The table below lists the surface energy and mean nearest-neighbour distance of 7 films that contain carbon, all calculated with PBEsol in GPAW.

| crystal | crystal structure | film | surface energy (J/m²) | mean nearest-neighbour distance (Å) |
|---|---|---|---|---|
| Si2Ge2SnC(11-20) | P3m1 | 3.8 Å | 0.928 | 2.129 |
| Si3Ge3SnC(010) | Cm | 11.4 Å | 1.107 | 2.152 |
| ZrSiC2(10-10) | P6_3mc | 11.4 Å | 1.178 | 1.935 |
| SiPbC2(11-20) | R3m | 10.2 Å | 1.351 | 1.954 |
| Ti2CN(010) | Cmmm | 4.2 Å | 1.808 | 2.066 |
| VAlC2(10-10) | P6_3mc | 11.4 Å | 1.902 | 1.925 |
| SiC2(11-20) | P-3m1 | 4.4 Å | 1.935 | 1.570 |

Crystals with a higher surface energy mostly have a smaller mean nearest-neighbour distance, though not in every case. Compare Ti2CN(010) and ZrSiC2(10-10): Ti2CN(010) has a surface energy of 1.808 J/m² and ZrSiC2(10-10) one of 1.178 J/m², so Ti2CN(010) has the higher surface energy. Its mean nearest-neighbour distance is larger, though: 2.066 Å for Ti2CN(010), 1.935 Å for ZrSiC2(10-10). The mean nearest-neighbour distance runs from 1.570 Å for SiC2(11-20) up to 2.152 Å for Si3Ge3SnC(010).